Computed volume per atom, transverse speed of sound and Poisson's ratio for crystals of space group Pm that contain sulfur

The volume per atom, transverse speed of sound and Poisson's ratio in this table came from PBEsol calculations run in the unnamed code, one for each of the 9 crystals of space group Pm that contain sulfur.

```
crystal      volume per atom (Å³)  transverse speed of sound (km/s)  Poisson's ratio
In4SeS3                      23.8                              1.90           0.2452
Al4SeS3                      23.5                              2.46           0.2911
Al2Cu2S3O                    14.9                              2.96           0.3255
Y2Au2SO3                     17.5                              1.72           0.3361
InCuSeS                      22.4                              2.13           0.3431
MgZnCd2TeS3                  24.9                              2.01           0.3542
Mg4TeS3                      24.8                              2.40           0.3595
Mg8TeSeS6                    24.1                              2.51           0.3601
Mg2Cd2TeS3                   25.9                              1.97           0.3643
```

Of all the crystals, Mg2Cd2TeS3 had the largest volume per atom, 25.9 Å³, and Al2Cu2S3O had the smallest volume per atom, 14.9 Å³. On the whole, Poisson's ratio and volume per atom moved together here. Where the Poisson's ratio was higher, the volume per atom was mostly larger. Take Y2Au2SO3 and In4SeS3. Y2Au2SO3 had a higher Poisson's ratio (0.3361 vs. 0.2452) but a smaller volume per atom (17.5 Å³ vs. 23.8 Å³), which went against the trend. We saw the same thing again with Mg8TeSeS6 and MgZnCd2TeS3. Of the two, Mg8TeSeS6 had the higher Poisson's ratio (0.3601 versus 0.3542), and still it had the smaller volume per atom, 24.1 Å³ versus 24.9 Å³. Among the 4 crystals that contain tellurium, the average volume per atom was 24.9 Å³, against 20.4 Å³ among all the others.